We calculated the band gaps of 6 crystals that contain hydrogen. The method was WC, and the program was Quantum ESPRESSO. Structural relaxation was done separately, using LDA. Unlike the other columns, the mean atomic mass is not computed. It is fixed by the composition.

```json
[
  {"crystal": "MgH2", "structure": "rutile", "band gap (eV)": 3.579, "mean atomic mass (u)": 8.77},
  {"crystal": "Na2H2SO", "structure": "Pm", "band gap (eV)": 3.011, "mean atomic mass (u)": 16.01},
  {"crystal": "CaH2", "structure": "rutile", "band gap (eV)": 2.479, "mean atomic mass (u)": 14.03},
  {"crystal": "SrH2", "structure": "rutile", "band gap (eV)": 2.177, "mean atomic mass (u)": 29.88},
  {"crystal": "HgH2", "structure": "rutile", "band gap (eV)": 1.121, "mean atomic mass (u)": 67.54},
  {"crystal": "CuH2", "structure": "rutile", "band gap (eV)": 0.000, "mean atomic mass (u)": 21.85}
]
```

There is an inverse tendency between band gap and mean atomic mass. Crystals with a larger band gap mostly show a lower mean atomic mass. An example against the trend is Na2H2SO. Its band gap of 3.011 eV exceeds the 2.479 eV of CaH2. Its mean atomic mass of 16.01 u is nonetheless higher than that of CaH2, which is 14.03 u. Of all crystals listed, MgH2 has the largest band gap (3.579 eV). CuH2 has the smallest band gap (0.000 eV).